## Calculated elastic constant C11, elastic constant C12, birefringence and Debye temperature of crystals of space group R-3m that contain nitrogen

We report the calculated elastic constant C11, elastic constant C12, birefringence and Debye temperature of 8 crystals of space group R-3m that contain nitrogen. All values come from PBE runs in VASP.

| crystal | C11 (GPa) | C12 (GPa) | birefringence, extraordinary less ordinary index | elastic Debye temperature (K) |
|---|---|---|---|---|
| ScGaN2 | 396.27 | 127.22 | -0.057 | 610.1 |
| YAlN2 | 328.20 | 133.40 | 0.044 | 602.7 |
| GaAlN2 | 513.85 | 113.96 | 0.016 | 844.3 |
| MgGeN2 | 425.37 | 108.01 | -0.220 | 792.9 |
| InAlN2 | 380.69 | 127.91 | 0.142 | 647.3 |
| ScAlN2 | 449.00 | 122.39 | -0.025 | 911.1 |
| ZnSiN2 | 507.06 | 124.05 | 0.188 | 710.1 |
| ScAl2InN4 | 414.65 | 125.06 | 0.040 | 756.9 |

With 911.1 K, ScAlN2 shows the highest Debye temperature. YAlN2 shows the lowest, with 602.7 K. Crystals with a higher elastic constant C12 tend to have a lower Debye temperature. ScAlN2 departs from this trend: its elastic constant C12 of 122.39 GPa exceeds the 108.01 GPa of MgGeN2, yet its Debye temperature of 911.1 K is higher than the 792.9 K of MgGeN2.